Density, shear modulus, longitudinal speed of sound and lattice parameter a for a set of crystals of space group P-43m that contain selenium

For 10 crystals of space group P-43m that contain selenium I calculated the density, shear modulus, longitudinal speed of sound and lattice parameter a with PBEsol, running the calculations in VASP. The table lists the results.

| crystal | density (g/cm³) | shear modulus (GPa) | longitudinal speed of sound (km/s) | a (Å) |
|---|---|---|---|---|
| MnBe3Se4 | 4.4 | 33 | 5.121 | 5.304 |
| Mg4Se3S | 3.0 | 16 | 4.867 | 5.863 |
| Cu3PSe4 | 5.5 | 24 | 4.357 | 5.448 |
| Mn3BeSe4 | 4.5 | 17 | 4.296 | 5.654 |
| Mg3HgSe4 | 4.6 | 15 | 3.861 | 5.985 |
| Cd4Se3S | 5.5 | 16 | 3.715 | 6.025 |
| Mg3PbSe4 | 4.3 | 5 | 3.403 | 6.149 |
| Hg4Se3S | 7.9 | 14 | 3.029 | 6.081 |
| Hg4TeSe3 | 8.0 | 14 | 2.894 | 6.241 |
| Hg3PbSe4 | 7.5 | 6 | 2.682 | 6.305 |

In this table MnBe3Se4 reaches the highest shear modulus, 33 GPa, while Mg3PbSe4 has the lowest shear modulus, 5 GPa. The shear modulus and the lattice parameter a tend to run against each other: where the shear modulus is higher, the lattice parameter a is mostly smaller. This does not hold for Cd4Se3S and Mg3HgSe4: Cd4Se3S has the higher shear modulus of the two, 16 GPa against 15 GPa, and still the larger lattice parameter a, 6.025 Å against 5.985 Å.